# Table of density, formation energy and Fermi velocity for crystals of space group P6_3/mmc

Here we give the density, formation energy and Fermi velocity of 6 crystals of space group P6_3/mmc. The values come from PBE calculations in GPAW.

```
crystal  density (g/cm³)  formation energy (eV/atom)  mean Fermi velocity (×10⁵ m/s)
TiGe               4.617                     -0.1468                           3.055
RuSi               6.250                     -0.0103                           4.441
TlSe               6.879                     -0.2169                           5.391
WP                 9.922                      0.2711                           3.989
HgTe               7.323                     -0.0559                           2.580
OsSi              10.280                      0.4503                           2.676
```

The formation energy and the density tend to rise together. A higher formation energy usually comes with a higher density. Among the departures from this tendency is TiGe. Its formation energy of -0.1468 eV/atom exceeds the -0.2169 eV/atom of TlSe, whereas its density (4.617 g/cm³) is lower than the 6.879 g/cm³ found for TlSe. The formation energy is highest for OsSi (0.4503 eV/atom) and lowest for TlSe (-0.2169 eV/atom). Measured volumes are usually slightly smaller than those from PBE. As a result, the calculated densities are slightly too low.